With PET-OMat-S in UPET 0.3.1, the change in volume per atom, distance to the site's neighbours and substitution energy were calculated for 9 point defects in crystals that contain silicon. The results are listed in the table.

```
crystal,crystal structure,defect,change in volume (%),mean distance to neighbours (Å),substitution energy (eV)
HfSi2,Cmcm,"Nb-doped, cell of 30 atoms",-0.875,2.762,0.446
Cr3Si,Pm-3n,"V-doped, cell of 32 atoms",0.552,2.637,-0.322
TiNiSi2,P4/mmm,"Nb-doped, cell of 32 atoms",0.749,2.670,0.639
Si2GeSnC2,P3m1,"In-doped, cell of 36 atoms",1.285,2.205,1.458
NbSi2C3,P3m1,"B-doped, cell of 24 atoms",1.500,2.047,1.177
CoNi3Si8,Cmmm,"As-doped, cell of 24 atoms",2.010,2.603,0.942
Mg2SiSnN4,I-4,"S-doped, cell of 40 atoms",2.707,2.210,0.775
HfSiC2,P3m1,"As-doped, cell of 32 atoms",3.662,2.232,2.675
HfSiN2O,P2_1,"In-doped, cell of 30 atoms",4.748,2.090,4.745
```

A tendency is seen between distance to the site's neighbours and substitution energy. Where the distance to the site's neighbours is larger, the substitution energy is mostly lower. One exception is As-doped HfSiC2 compared with B-doped NbSi2C3: As-doped HfSiC2 has the larger distance to the site's neighbours of the two (2.232 Å against 2.047 Å), yet its substitution energy is higher (2.675 eV against 1.177 eV). Of all entries, the distance to the site's neighbours of Nb-doped HfSi2 is largest (2.762 Å). That of B-doped NbSi2C3 is smallest (2.047 Å). The defects are neutral. Their energies are given for atoms exchanged with the pure elements.